**Lattice parameter a and minimum optical phonon frequency of crystals of space group R32 that contain fluorine**

The table lists 6 crystals of space group R32 that contain fluorine with their lattice parameter a and minimum optical phonon frequency. We calculate all values with PBEsol in VASP 6.6.1.

| crystal | a (Å) | min. optical phonon at Γ (cm⁻¹) |
|---|---|---|
| LiBe2BO3F2 | 4.405 | −240 |
| KBe2BO3F2 | 4.432 | 78 |
| RbBe2BO3F2 | 4.448 | 73 |
| CsBe2BO3F2 | 4.466 | 68 |
| KMg2BO3F2 | 4.889 | −40 |
| KCd2BO3F2 | 5.168 | −80 |

The lattice parameter a neither rises nor falls in any clear way with the minimum optical phonon frequency here. At the top of the minimum optical phonon frequency scale stands KBe2BO3F2, with 78 cm⁻¹. At the bottom stands LiBe2BO3F2, with −240 cm⁻¹.

Negative phonon frequencies in the table signal imaginary modes. An imaginary mode shows that this form of the structure is not stable.